### Bulk modulus, Young's modulus and volume per atom across crystals with the cubic perovskite structure

For this table we took 7 crystals with the cubic perovskite structure and ran PBE calculations in VASP to get their bulk modulus, Young's modulus and volume per atom.

```
crystal,bulk modulus (GPa),Young's modulus (GPa),volume per atom (Å³)
RbPbI3,14.84,16.2,52.13
KPbCl3,22.17,21.8,36.85
GeSnO3,152.82,186.2,13.34
RuPbO3,162.30,162.2,12.66
NaNbO3,181.89,261.7,12.55
CaMoO3,188.39,169.6,12.39
YTiO3,188.09,160.0,11.74
```

As a tendency rather than a strict rule, the crystals with the larger volumes per atom had the lower bulk moduli. Take CaMoO3 and YTiO3. CaMoO3 had a larger volume per atom (12.39 Å³ vs. 11.74 Å³) but a higher bulk modulus (188.39 GPa vs. 188.09 GPa), which went against the trend. When we split the table, the 3 crystals that contain lead averaged a volume per atom of 33.88 Å³ and the rest one of 12.51 Å³.